**Calculated gap between filled and empty levels, defect formation energy and maximum shift of a host atom of point defects in crystals that contain oxygen**

Here you find 10 point defects in crystals that contain oxygen with their gap between filled and empty levels, defect formation energy and maximum shift of a host atom, each calculated with PBEsol in the unnamed code.

<table>
<tr><th>crystal</th><th>crystal structure</th><th>defect</th><th>gap between filled and empty levels (eV)</th><th>defect formation energy (eV)</th><th>max. shift of a host atom (Å)</th></tr>
<tr><td>CsNbWO6</td><td>Imma</td><td>W vacancy, cell of 35 atoms</td><td>0.00</td><td>18.95</td><td>0.580</td></tr>
<tr><td>Al3GaO6</td><td>Cm</td><td>Al vacancy (site 1 of 3), cell of 29 atoms</td><td>0.00</td><td>12.76</td><td>0.402</td></tr>
<tr><td>Mg2ZnO3</td><td>P-3m1</td><td>Zn vacancy, cell of 23 atoms</td><td>0.00</td><td>5.47</td><td>0.097</td></tr>
<tr><td>MgZnO2</td><td>R3m</td><td>O vacancy (next to 3 Mg and 1 Zn), cell of 27 atoms</td><td>1.92</td><td>5.32</td><td>0.273</td></tr>
<tr><td>NaLiNb2O6</td><td>R3</td><td>Li vacancy, cell of 39 atoms</td><td>0.00</td><td>4.98</td><td>0.153</td></tr>
<tr><td>Sr4SnO6</td><td>R-3c</td><td>Sr interstitial, cell of 45 atoms</td><td>1.58</td><td>3.69</td><td>1.145</td></tr>
<tr><td>SiGe3O8</td><td>C2/m</td><td>Ge-on-Si antisite, cell of 48 atoms</td><td>2.22</td><td>3.05</td><td>0.085</td></tr>
<tr><td>Cd2SnO4</td><td>Pbam</td><td>Ti interstitial, cell of 29 atoms</td><td>0.00</td><td>0.95</td><td>0.856</td></tr>
<tr><td>ScTaPb2O6</td><td>Amm2</td><td>O interstitial, cell of 31 atoms</td><td>2.56</td><td>0.73</td><td>0.743</td></tr>
<tr><td>Na3InP2O8</td><td>C2/m</td><td>He interstitial, cell of 43 atoms</td><td>3.59</td><td>0.60</td><td>0.113</td></tr>
</table>

Sort the table by defect formation energy, and the gap between filled and empty levels mostly decreases along it. The O vacancy in MgZnO2 and the Ti interstitial in Cd2SnO4 go against the tendency. The defect formation energy of the O vacancy in MgZnO2 is higher (5.32 eV, compared with 0.95 eV), and still its gap between filled and empty levels is larger: 1.92 eV compared with 0.00 eV. The defects here are neutral, and the pure elements serve as the reference for the exchanged atoms.